## A comparison of density, lattice parameter a and band gap in crystals with the spinel structure that contain sulfur

Calculations with PBE in VASP provided the density, lattice parameter a and band gap of 14 crystals with the spinel structure that contain sulfur, which are presented in the following table.

```
crystal  density (g/cm³)   a (Å)  band gap (eV)
CaAl2S4             2.48  10.604            2.5
MgIn2S4             3.93  10.887            1.8
CaCr2S4             3.08  10.551            1.3
La2CdS4             4.22  11.778            1.1
Y2CdS4              3.86  11.291            1.1
Sc2CdS4             3.46  10.828            0.9
Cr2CdS4             4.17  10.315            0.5
MnCr2S4             3.68  10.118            0.4
Cr2CuS4             4.12   9.846            0.0
Ni2CuS4             4.65   9.597            0.0
Mn2ZnS4             4.29   9.795            0.0
Mn2CdS4             4.11  10.427            0.0
CoNi2S4             4.89   9.388            0.0
Co2CuS4             4.83   9.479            0.0
```

The data suggest an inverse tendency: where the density is higher, the band gap is usually smaller. One departure from the trend concerns La2CdS4 and MnCr2S4. With 4.22 g/cm³ against 3.68 g/cm³, La2CdS4 has the higher density, but its band gap (1.1 eV) is larger than that of MnCr2S4 (0.4 eV).

MgIn2S4 and Sc2CdS4 likewise do not follow the tendency. MgIn2S4 shows the higher density, 3.93 g/cm³ compared with 3.46 g/cm³ for Sc2CdS4, but its band gap, 1.8 eV, is larger than the 0.9 eV of Sc2CdS4. With a density of 4.89 g/cm³, CoNi2S4 stands at the top of the set. CaAl2S4 stands at the bottom, with 2.48 g/cm³. Moving down the group for the element that varies gives Sc2CdS4 3.46 g/cm³, Y2CdS4 3.86 g/cm³, La2CdS4 4.22 g/cm³, with an increase in density at every step. With PBE, volumes are usually somewhat larger than measured, which makes the densities slightly too low.